Calculated minimum optical phonon frequency, maximum zone-centre phonon frequency without LO shift and volume per atom for crystals that contain titanium

Using VASP 6.6.1 and PBE, the minimum optical phonon frequency, maximum zone-centre phonon frequency without LO shift and volume per atom were calculated for 8 crystals that contain titanium. The results are tabulated below. Of the quantities listed, the mean atomic mass is the one determined by the formula and not by the calculations.

| crystal | structure | min. optical phonon at Γ (cm⁻¹) | max. phonon at Γ, no LO shift (cm⁻¹) | mean atomic mass (u) | volume per atom (Å³) |
|---|---|---|---|---|---|
| TiSb | NiAs type | 136.7 | 234.8 | 85 | 22.178 |
| TiPtSi | Pnma | 73.5 | 433.4 | 90 | 14.981 |
| Sr2TiPbO6 | I4/m | -81.6 | 698.3 | 53 | 13.692 |
| Mg2HfTiO6 | Fm-3m | -305.5 | 916.9 | 37 | 12.364 |
| TiSnO3 | Imma | -196.6 | 743.8 | 43 | 12.267 |
| TiSi3C4 | P3m1 | 111.2 | 840.0 | 23 | 11.152 |
| Ca2TiSiO6 | P4/mmm | -138.9 | 841.9 | 25 | 10.538 |
| Li8TiO6 | R-3 | 195.2 | 637.3 | 13 | 8.435 |

Crystals with a higher mean atomic mass tend to have a larger volume per atom as well, although the trend is not without exceptions. TiPtSi and TiSb run counter to this tendency. TiPtSi has the higher mean atomic mass of the two, 90 u against 85 u, but a smaller volume per atom, 14.981 Å³ against 22.178 Å³.

By convention, imaginary phonon frequencies are reported in the table as negative numbers. A structure with such a frequency is not stable in its present form.